# Table of formation energy, Fermi velocity, density and mean nearest-neighbour distance for crystals that contain palladium

The table lists the formation energy, Fermi velocity, density and mean nearest-neighbour distance of 13 crystals that contain palladium, calculated with PBEsol in SIESTA.

| crystal | structure | formation energy (eV/atom) | mean Fermi velocity (×10⁵ m/s) | density (g/cm³) | mean nearest-neighbour distance (Å) |
|---|---|---|---|---|---|
| Pd2Pt | I4/mmm | -0.01 | 3.022 | 15.5 | 2.74 |
| LiIn2Pd | Heusler | -0.47 | 10.461 | 8.1 | 2.83 |
| InPd | CsCl type | -0.50 | 10.314 | 10.6 | 2.83 |
| InAuPd | half-Heusler | -0.05 | 9.795 | 11.3 | 2.71 |
| InPd3 | Cu3Au type | -0.43 | 3.545 | 11.4 | 2.81 |
| NiPd | CsCl type | 0.09 | 2.759 | 10.9 | 2.54 |
| NbPd3 | I4/mmm | -0.47 | 4.598 | 11.4 | 2.74 |
| PdBi | NiAs type | -0.26 | 8.263 | 11.6 | 2.83 |
| AuPd2Sn | P3m1 | 0.01 | 5.129 | 12.5 | 2.75 |
| FePd | CsCl type | 0.09 | 2.681 | 9.9 | 2.60 |
| Mg3Pd | Cu3Au type | -0.34 | 10.251 | 4.1 | 2.95 |
| PdTe | zinc blende | 0.02 | 7.272 | 7.2 | 2.60 |
| Nb3Pd | Cmmm | -0.18 | 4.648 | 9.6 | 2.75 |

At 10.461 ×10⁵ m/s, the Fermi velocity of LiIn2Pd is the highest in the table. At 2.681 ×10⁵ m/s, that of FePd is the lowest. In most cases, the crystals with the higher Fermi velocity also have the larger mean nearest-neighbour distance. Against this tendency, InAuPd has a higher Fermi velocity than InPd3 (9.795 ×10⁵ m/s against 3.545 ×10⁵ m/s) and yet a smaller mean nearest-neighbour distance (2.71 Å against 2.81 Å). One more counterexample is given by PdTe and Pd2Pt. The Fermi velocity of PdTe, 7.272 ×10⁵ m/s, is higher than the 3.022 ×10⁵ m/s of Pd2Pt, yet the mean nearest-neighbour distance of PdTe, 2.60 Å, is smaller than the 2.74 Å of Pd2Pt. The 4 crystals that contain indium have a mean Fermi velocity of 8.529 ×10⁵ m/s, the others one of 5.403 ×10⁵ m/s.